## Mean nearest-neighbour distance, surface energy and minimum direct gap of films with (100) faces that contain nitrogen

Calculated with PBE in VASP, the mean nearest-neighbour distance, surface energy and minimum direct gap of 11 films with (100) faces that contain nitrogen are listed here.

```
crystal          crystal structure    film  mean nearest-neighbour distance (Å)  surface energy (J/m²)  minimum direct gap (eV)
Al2BN3(100)                 Cmc2_1   8.9 Å                               1.6906                   2.59                    2.730
Sc2Al3GaN6(100)               C2/m   9.1 Å                               1.9742                   2.25                    0.827
YInN2(100)                  P4/nmm   6.9 Å                               2.2577                   1.58                    0.243
Ga2InN3(100)                Cmc2_1  10.0 Å                               1.9539                   1.51                    1.186
AlIn2N3(100)                Cmc2_1  10.3 Å                               1.9804                   1.42                    0.784
Sc4InN5(100)                  I4/m   3.6 Å                               2.1179                   1.31                    0.893
Si2CN4(100)                   Aea2   5.5 Å                               1.4676                   1.23                    3.628
Al2GaAs2N(100)                Imm2   5.7 Å                               2.0849                   0.67                    0.772
Li2CN2(100)                 I4/mmm   3.7 Å                               1.5365                   0.34                    3.580
LiNO2(100)                    Imm2   9.9 Å                               1.4472                   0.03                    2.685
AlNO4(100)                     I-4   6.9 Å                               1.4106                  −0.59                    2.300
```

Crystals with a larger minimum direct gap mostly have a smaller mean nearest-neighbour distance. Li2CN2(100) and AlNO4(100) go against this tendency. The minimum direct gap of Li2CN2(100) is 3.580 eV and that of AlNO4(100) is 2.300 eV, but the mean nearest-neighbour distance of Li2CN2(100), 1.5365 Å, is larger than that of AlNO4(100), 1.4106 Å. The 4 crystals that contain indium have a mean minimum direct gap of 0.776 eV, the others one of 2.360 eV. Si2CN4(100) has the largest minimum direct gap in the table, 3.628 eV. The smallest belongs to YInN2(100), with 0.243 eV.